### Lattice parameter c, band gap, mean nearest-neighbour distance and density of crystals of space group R-3m that contain oxygen

The table below lists the lattice parameter c, band gap, mean nearest-neighbour distance and density of 10 crystals of space group R-3m that contain oxygen, all calculated with optB88-vdW in CP2K.

```
crystal,c (Å),band gap (eV),mean nearest-neighbour distance (Å),density (g/cm³)
CoPtO2,17.958,0.00,1.94,11.250
ZrHfO4,17.572,3.46,2.19,8.481
HfTiO4,16.904,1.55,2.10,8.019
CoPdO2,17.954,0.00,1.94,7.757
RbLuO2,19.402,3.30,2.43,7.424
InAgO2,19.228,0.18,2.14,6.845
LaAgO2,18.723,2.81,2.17,5.821
LaCuO2,17.155,2.73,1.99,5.251
RbYO2,19.479,3.58,2.47,4.991
Rb2Sn2O3,14.962,1.18,2.39,4.490
```

There is a rough trend. A larger band gap usually comes with a larger mean nearest-neighbour distance. LaAgO2 and Rb2Sn2O3 go against this. LaAgO2 has the larger band gap of the two (2.81 eV against 1.18 eV), yet its mean nearest-neighbour distance is smaller: 2.17 Å against 2.39 Å.